### Density and mean nearest-neighbour distance in crystals of space group Pmm2

Calculations with PBE in VASP 6.6.1 gave the density and mean nearest-neighbour distance of 10 crystals of space group Pmm2. The table shows the results.

| crystal | density (g/cm³) | mean nearest-neighbour distance (Å) |
|---|---|---|
| Al2InBN4 | 4.48 | 1.770 |
| Ga2B2AsN3 | 4.62 | 1.773 |
| Hf2TiNbSi8 | 6.44 | 2.546 |
| MnFeNiPt | 11.47 | 2.600 |
| Li2TiMoO6 | 3.34 | 1.821 |
| Ga3Ag3Sn2 | 7.63 | 2.892 |
| TiTaW2Si4 | 9.65 | 2.578 |
| Zr3Ti4VSi8 | 4.82 | 2.608 |
| GaIn5N6 | 6.57 | 2.113 |
| Cu3Ag3Bi2 | 10.10 | 2.740 |

The smallest mean nearest-neighbour distance belongs to Al2InBN4 (1.770 Å). The largest belongs to Ga3Ag3Sn2 (2.892 Å). The mean nearest-neighbour distance tends to follow the density. When the density is higher, the mean nearest-neighbour distance is mostly larger. MnFeNiPt and Ga3Ag3Sn2 go against this trend. MnFeNiPt has the higher density of the two, 11.47 g/cm³ against 7.63 g/cm³. Yet its mean nearest-neighbour distance is smaller: 2.600 Å against 2.892 Å. These calculations do not show whether all of these crystals can be made. Some exist only on paper.